Table of Poisson's ratio, mean nearest-neighbour distance and Debye temperature for crystals that contain bismuth

I calculated the Poisson's ratio, mean nearest-neighbour distance and Debye temperature of 6 crystals that contain bismuth with r2SCAN, using VASP, and collected the results in the table below.

| crystal | Poisson's ratio | mean nearest-neighbour distance (Å) | elastic Debye temperature (K) |
|---|---|---|---|
| InBiTe2 (R-3m) | 0.22 | 3.209 | 182.3 |
| Mg3Bi2 (P-3m1) | 0.32 | 2.952 | 187.6 |
| ThBiTe (P4/nmm) | 0.31 | 3.268 | 182.7 |
| AlInBiP (P3m1) | 0.28 | 2.516 | 242.3 |
| SrMg2Bi2 (P-3m1) | 0.22 | 3.047 | 219.9 |
| Nb6BiSb (Pm-3) | 0.30 | 2.710 | 353.4 |

As a rule, the mean nearest-neighbour distance is smaller where the Debye temperature is higher, though not in every case. This does not hold for ThBiTe and InBiTe2: ThBiTe has the higher Debye temperature of the two, 182.7 K against 182.3 K, and still the larger mean nearest-neighbour distance, 3.268 Å against 3.209 Å. Of all the crystals here, ThBiTe has the largest mean nearest-neighbour distance (3.268 Å) and AlInBiP the smallest mean nearest-neighbour distance (2.516 Å).